Values of surface energy and minimum direct gap for 19 films that contain selenium. They were calculated in Quantum ESPRESSO with PBE.

| crystal | crystal structure | film | surface energy (J/m²) | minimum direct gap (eV) |
|---|---|---|---|---|
| SrMgTeSe(11-20) | R3m | 8.7 Å | 0.42 | 1.818 |
| Zn2TeSe(11-20) | P3m1 | 6.3 Å | 0.22 | 2.052 |
| Zn3Cd2TeSe4(100) | Imm2 | 6.3 Å | 0.28 | 1.463 |
| Ca2Zn2SeS3(11-20) | P3m1 | 6.3 Å | 0.34 | 2.398 |
| Cd3TeSeS(010) | Imm2 | 6.6 Å | 0.27 | 1.225 |
| Pb3SeS2(100) | C2/m | 12.9 Å | 0.26 | 1.036 |
| Ge2SnTeSe2(11-20) | P3m1 | 6.2 Å | 0.30 | 0.910 |
| MgZnSeS(11-20) | P3m1 | 4.0 Å | 0.28 | 3.101 |
| PbSe(110) | rock salt | 13.1 Å | 0.30 | 0.959 |
| SnPb2SeS2(11-20) | P3m1 | 6.4 Å | 0.38 | 0.783 |
| MgZnSe2(11-20) | P3m1 | 6.2 Å | 0.35 | 2.450 |
| Pb5SeS4(100) | C2/m | 12.3 Å | 0.35 | 1.004 |
| CaSe(110) | rock salt | 4.2 Å | 0.63 | 2.535 |
| Cd3HgSe2S2(010) | Cm | 6.5 Å | 0.25 | 1.539 |
| Cd5Se2S3(11-20) | R3m | 8.5 Å | 0.29 | 1.502 |
| Li3PSe2S2(110) | Fmm2 | 14.4 Å | 0.30 | 2.149 |
| ZnSe(10-10) | wurtzite | 14.0 Å | 0.28 | 1.537 |
| Mg3Zn3Se5S(010) | Cm | 18.5 Å | 0.35 | 1.963 |
| ZnHgTeSe(11-20) | R3m | 8.8 Å | 0.06 | 1.044 |

The highest surface energy is that of CaSe(110), at 0.63 J/m². The lowest surface energy is that of ZnHgTeSe(11-20), at 0.06 J/m². Sorting by surface energy does not put the minimum direct gap in any clear order.